We calculated effective electron mass and electronic permittivity for 15 crystals of three elements with r2SCAN, running the unnamed code. The values follow. Relaxation of the structures was done earlier, with PBEsol.

```
crystal	structure	electron mass (mₑ)	electronic relative permittivity
NaAgCl2	Pmmn	0.4	3.3
NaAgCl2	Pmmm	0.4	3.4
Hf3Si3N8	P-6	0.4	5.1
NbCu3S4	P-43m	1.2	6.3
Zr3Si3N8	R3	1.1	6.5
AlCuSe2	R-3m	0.4	6.9
Ge2SnN4	R3m	0.2	6.9
ZrSi2N4	R3m	0.9	7.1
Al2AsP	R3m	0.3	7.7
B3P2N	Cmc2_1	0.4	8.1
ZrHf2N4	R3m	0.3	8.3
GaInS3	R-3	0.1	8.5
B6P5N	P31m	0.3	8.5
InBiS3	R3c	3.1	9.5
Sb4SeS5	P2_1/m	0.5	13.4
```

The highest electronic permittivity is that of Sb4SeS5, at 13.4, and the lowest is that of NaAgCl2 (Pmmn), at 3.3. Across these crystals, effective electron mass and electronic permittivity appear unrelated. The 4 crystals that contain sulfur have a mean electronic permittivity of 9.4, the others one of 6.5.